### Debye temperature and elastic constant C13 of crystals that contain nickel

Listed below are 9 crystals that contain nickel with their Debye temperature and elastic constant C13, as computed with PET-OMat-S in UPET 0.3.1.

| crystal | structure | elastic Debye temperature (K) | C13 (GPa) |
|---|---|---|---|
| MnIn2Ni | P4/mmm | 261 | 67.1 |
| Co2Ni2Ru | R-3m | 485 | 89.3 |
| CoNi2Cu | P3m1 | 433 | 108.8 |
| Al3NiCuRh | P4mm | 464 | 124.7 |
| Co2NiRu3 | P-3m1 | 293 | 124.8 |
| Zn4Ni5Si | P4/mmm | 386 | 136.0 |
| Mn2NiAu | P4/mmm | 292 | 141.7 |
| NiCu2Pt | P4/mmm | 323 | 156.2 |
| Ni2Pd | I4/mmm | 388 | 162.6 |

The Debye temperature is highest for Co2Ni2Ru, at 485 K, and lowest for MnIn2Ni, at 261 K. For these crystals, the elastic constant C13 and the Debye temperature appear unrelated. The elastic constant C13 of Al3NiCuRh (124.7 GPa) is close to that of Co2NiRu3 (124.8 GPa). Their Debye temperature, however, differs clearly, at 464 K and 293 K.